The maximum shift of a host atom and gap between filled and empty levels in this table belong to 11 sulfur interstitials and result from calculations with PBE in the unnamed plane-wave code.

| crystal | crystal structure | defect | max. shift of a host atom (Å) | gap between filled and empty levels (eV) |
|---|---|---|---|---|
| GaInS3 | R3c | S interstitial, cell of 31 atoms | 0.65 | 0.165 |
| MgS | rock salt | S interstitial, cell of 33 atoms | 0.97 | 2.479 |
| Pb7SeS6 | C2/m | S interstitial, cell of 29 atoms | 0.99 | 0.382 |
| Pb3Se2S | Immm | S interstitial, cell of 31 atoms | 1.00 | 0.429 |
| ZnCdSeS | P3m1 | S interstitial, cell of 37 atoms | 1.04 | 0.755 |
| CdS | I-4m2 | S interstitial, +2% biaxial strain in the (001) plane, cell of 33 atoms | 1.09 | 0.640 |
| InTlP2S7 | C2 | S interstitial, cell of 34 atoms | 1.12 | 1.846 |
| ZnCd2Se2S | I-4m2 | S interstitial, cell of 31 atoms | 1.20 | 0.593 |
| Cd4Hg2Se5S | Cm | S interstitial, cell of 37 atoms | 1.26 | 0.134 |
| KCrP2S7 | C2 | S interstitial, cell of 34 atoms | 1.29 | 1.079 |
| Cd3Hg2SeS4 | R3m | S interstitial, cell of 31 atoms | 1.53 | 0.023 |

The gap between filled and empty levels ranges from 0.023 eV for the S interstitial in Cd3Hg2SeS4 up to 2.479 eV for the S interstitial in MgS. If you sort by maximum shift of a host atom, the gaps between filled and empty levels come out with no clear pattern.